# Films that contain silicon and their mean nearest-neighbour distance and surface energy

The following table gives mean nearest-neighbour distance and surface energy for 17 films that contain silicon. Each value is a calculated one. The method is PET-OMat-S, and the program is UPET.

| crystal | crystal structure | film | mean nearest-neighbour distance (Å) | surface energy (J/m²) |
|---|---|---|---|---|
| WSiGe(110) | P4/mmm | 9.2 Å | 2.58 | 1.7 |
| CaSi2(11-20) | R-3m | 7.8 Å | 2.56 | 0.9 |
| ZrTiSi3Ge(100) | C2 | 10.9 Å | 2.56 | 1.4 |
| ZrVSi2(100) | Pmn2_1 | 5.5 Å | 2.49 | 1.7 |
| TiSi2(001) | Cmcm | 8.8 Å | 2.48 | 1.6 |
| NiRuSi2(110) | P4/mmm | 6.2 Å | 2.45 | 1.0 |
| ZrNiSi2(100) | Pmn2_1 | 3.8 Å | 2.41 | 1.4 |
| TiNiSi(100) | Pnma | 12.3 Å | 2.38 | 2.5 |
| FeMoSi2(001) | P2_1 | 14.0 Å | 2.36 | 2.4 |
| Zr2SiC(010) | Pmc2_1 | 10.1 Å | 2.35 | 1.9 |
| CoIrSiGe(100) | P2_1 | 13.9 Å | 2.33 | 1.4 |
| NiPtSi2(100) | Pmn2_1 | 7.0 Å | 2.32 | 1.5 |
| BeFeNiSi(110) | F-43m | 9.5 Å | 2.30 | 2.0 |
| TiVCo2Si2(010) | P2_1/m | 3.6 Å | 2.28 | 2.4 |
| CoPtSi2(010) | Pmc2_1 | 5.9 Å | 2.27 | 1.9 |
| SiGePbC(11-20) | R3m | 3.8 Å | 2.04 | 0.7 |
| SiGeO4(010) | Pmn2_1 | 8.7 Å | 1.80 | 0.7 |

There is no clear trend between the surface energy and the mean nearest-neighbour distance among these crystals. Among these crystals, 5 contain germanium. Their mean surface energy is 1.2 J/m². For the rest it is 1.8 J/m².